Calculated values of the mean nearest-neighbour distance and band gap are reported for 20 crystals of space group R3m that contain selenium. All calculations were performed with CP2K 2026.2 at the PBEsol level.

| crystal | mean nearest-neighbour distance (Å) | band gap (eV) |
|---|---|---|
| CdPbTeSe | 2.9758 | 0.000 |
| GeSnTeSe | 2.8984 | 0.194 |
| GeSn3Te3Se | 2.8905 | 0.000 |
| CdPbSeS | 2.8347 | 0.464 |
| Hg5Te4Se | 2.7951 | 0.000 |
| Hg5Te3Se2 | 2.7423 | 0.000 |
| Ge4TeSe3 | 2.7067 | 0.205 |
| Hg5Te2Se2S | 2.6748 | 0.000 |
| CdHg3Se4 | 2.6698 | 0.000 |
| Cd5Te2Se2S | 2.6535 | 0.000 |
| Zn5Te4Se | 2.5913 | 0.602 |
| Hg5Se2S3 | 2.5912 | 0.000 |
| Zn2CdHgSe4 | 2.5272 | 0.000 |
| TaCu3Te3Se | 2.5010 | 0.974 |
| TaCu3TeSe3 | 2.4622 | 1.307 |
| Zn5Te2Se2S | 2.4548 | 0.207 |
| ZnCdSeS | 2.4527 | 0.419 |
| Zn3CdSeS3 | 2.3815 | 1.327 |
| Zn4CdSe2S3 | 2.3781 | 1.076 |
| MgZn4SeS4 | 2.3612 | 1.414 |

A broad inverse correlation between mean nearest-neighbour distance and band gap is observed, with a larger mean nearest-neighbour distance mostly going together with a smaller band gap. This tendency is not followed by CdPbSeS and Zn2CdHgSe4. Although the mean nearest-neighbour distance of CdPbSeS is larger (2.8347 Å against 2.5272 Å), its band gap of 0.464 eV is larger than the 0.000 eV of Zn2CdHgSe4. The 6 crystals that contain mercury show a mean band gap of 0.000 eV, compared with 0.585 eV for the remaining ones.